## Films with (110) faces that contain phosphorus: electron affinity, mean nearest-neighbour distance and surface energy

For 9 films with (110) faces that contain phosphorus we tabulate the electron affinity, mean nearest-neighbour distance and surface energy. These are computed results, obtained with PBE using Quantum ESPRESSO.

<table>
<tr><th>crystal</th><th>crystal structure</th><th>film</th><th>electron affinity (eV)</th><th>mean nearest-neighbour distance (Å)</th><th>surface energy (J/m²)</th></tr>
<tr><td>AgPS3(110)</td><td>C2/m</td><td>5.7 Å</td><td>4.2</td><td>2.1238</td><td>0.0</td></tr>
<tr><td>K3GaP2(110)</td><td>C2/c</td><td>21.8 Å</td><td>2.4</td><td>2.7253</td><td>0.2</td></tr>
<tr><td>Li3PSe2S2(110)</td><td>Fmm2</td><td>14.4 Å</td><td>3.8</td><td>2.2544</td><td>0.3</td></tr>
<tr><td>Ba3ZnP2S(110)</td><td>P4/mmm</td><td>16.5 Å</td><td>2.9</td><td>2.7298</td><td>0.3</td></tr>
<tr><td>Ga2AsP(110)</td><td>Pmc2_1</td><td>10.3 Å</td><td>3.8</td><td>2.3762</td><td>0.5</td></tr>
<tr><td>GaP(110)</td><td>zinc blende</td><td>3.9 Å</td><td>3.7</td><td>2.3081</td><td>0.6</td></tr>
<tr><td>AlP(110)</td><td>zinc blende</td><td>11.7 Å</td><td>4.4</td><td>2.3563</td><td>0.9</td></tr>
<tr><td>BP(110)</td><td>zinc blende</td><td>9.6 Å</td><td>5.1</td><td>1.9327</td><td>2.0</td></tr>
<tr><td>NbP(110)</td><td>I4_1md</td><td>8.3 Å</td><td>4.0</td><td>2.4812</td><td>2.2</td></tr>
</table>

There is a tendency, rather than a strict rule, for a larger mean nearest-neighbour distance to accompany a smaller electron affinity. Compare NbP(110) with GaP(110). The mean nearest-neighbour distance is 2.4812 Å for NbP(110) and 2.3081 Å for GaP(110), so NbP(110) has the larger mean nearest-neighbour distance, but its electron affinity is larger: 4.0 eV against 3.7 eV.